This table gives computed volume per atom and density for 8 crystals of space group P6_3/mmc. The calculations used PET-MAD-S 1.6 as implemented in UPET. Unlike the other columns, the mean atomic mass comes from the formula.

\begin{tabular}{lrrr}
\hline
crystal & mean atomic mass (u) & volume per atom (Å³) & density (g/cm³) \\
\hline
K2InAs & 67.0 & 32.12 & 3.5 \\
Ca2Ge & 50.9 & 26.32 & 3.2 \\
NaAuS & 84.0 & 20.69 & 6.7 \\
LuAl3 & 64.0 & 18.42 & 5.8 \\
ScZn3 & 60.3 & 16.13 & 6.2 \\
Ta2InC & 122.2 & 15.55 & 13.1 \\
InCu2 & 80.6 & 14.90 & 9.0 \\
TaC & 96.5 & 12.99 & 12.3 \\
\hline
\end{tabular}

The volume per atom spans from 12.99 Å³ for TaC to 32.12 Å³ for K2InAs. A higher density usually goes with a smaller volume per atom in this set. K2InAs and Ca2Ge form an exception. K2InAs leads in density, with 3.5 g/cm³ against 3.2 g/cm³. Its volume per atom is larger nonetheless, with 32.12 Å³ against 26.32 Å³. K2InAs is denser than Ca2Ge despite its larger volume per atom. The reason is the mean atomic mass, which is 67.0 u for K2InAs and 50.9 u for Ca2Ge. Since density is this mass divided by the volume per atom, the heavier atoms outweigh the extra room.